This table collects the volume per atom and density of 9 crystals of space group F-43m that contain hydrogen. The values come from PBE calculations carried out in VASP. The mean atomic mass is not a computed result. It follows from the chemical formula.

| crystal | mean atomic mass (u) | volume per atom (Å³) | density (g/cm³) |
|---|---|---|---|
| LiScBH4 | 10 | 11.2 | 1.42 |
| AlH5 | 5 | 5.0 | 1.76 |
| AlInH4 | 24 | 18.0 | 2.24 |
| TiH5 | 9 | 4.8 | 3.06 |
| ZrH5 | 16 | 6.1 | 4.36 |
| CuMoH6 | 21 | 7.4 | 4.62 |
| NbH5 | 16 | 5.1 | 5.27 |
| Sn5H | 99 | 27.8 | 5.92 |
| HfH5 | 31 | 5.6 | 9.02 |

At the two ends of the range in volume per atom stand Sn5H, with 27.8 Å³, and TiH5, with 4.8 Å³. Where the volume per atom is larger, the mean atomic mass is mostly higher too. LiScBH4 and HfH5 depart from this. LiScBH4 has the larger volume per atom (11.2 Å³ against 5.6 Å³), yet its mean atomic mass is lower (10 u against 31 u). Down the group, the volume per atom does not change in one direction: TiH5 4.8 Å³, ZrH5 6.1 Å³, HfH5 5.6 Å³.